This entry records calculated change in volume per atom, distance to the site's neighbours and maximum atomic spin moment for 10 point defects in crystals that contain hafnium. All values were obtained with PBE as implemented in VASP 6.6.1.

```
crystal    crystal structure                                              defect  change in volume (%)  mean distance to neighbours (Å)  max. spin moment of an atom (μB)
Sr2HfRuO6               I4/m                                            16.7% Cl                  18.3                           2.6685                               0.7
ZrHfGe2O8                I-4                          In-doped, cell of 24 atoms                   4.0                           2.0556                               0.1
Hf3GeO8                P-43m                           Y-doped, cell of 24 atoms                   3.5                           2.3526                               0.1
HfGeSn2N4                 Cm                          Sb-doped, cell of 32 atoms                   2.9                           2.1301                               0.1
HfSiC2                   R3m  7.14% P, +2.25% biaxial strain in the (0001) plane                   2.4                           2.3902                               0.1
HfO2                P4_2/nmc        25% N, +1% biaxial strain in the (001) plane                   1.3                           2.1496                               0.5
HfSn3O8                 Pmmm                           N-doped, cell of 24 atoms                   1.2                           2.1359                               0.6
HfFe2            cubic Laves                                            6.25% Mn                  -0.1                           2.4741                               1.9
Hf2Al3Cu                R-3m                          Fe-doped, cell of 24 atoms                  -1.3                           2.5544                               0.0
HfMoC                   P3m1                          Mn-doped, cell of 27 atoms                  -2.1                           2.1032                               2.3
```

Sr2HfRuO6 with 16.7% Cl shows the largest distance to the site's neighbours, 2.6685 Å, whereas In-doped ZrHfGe2O8 shows the smallest, 2.0556 Å. For these crystals, knowing the distance to the site's neighbours gives little indication of the maximum atomic spin moment.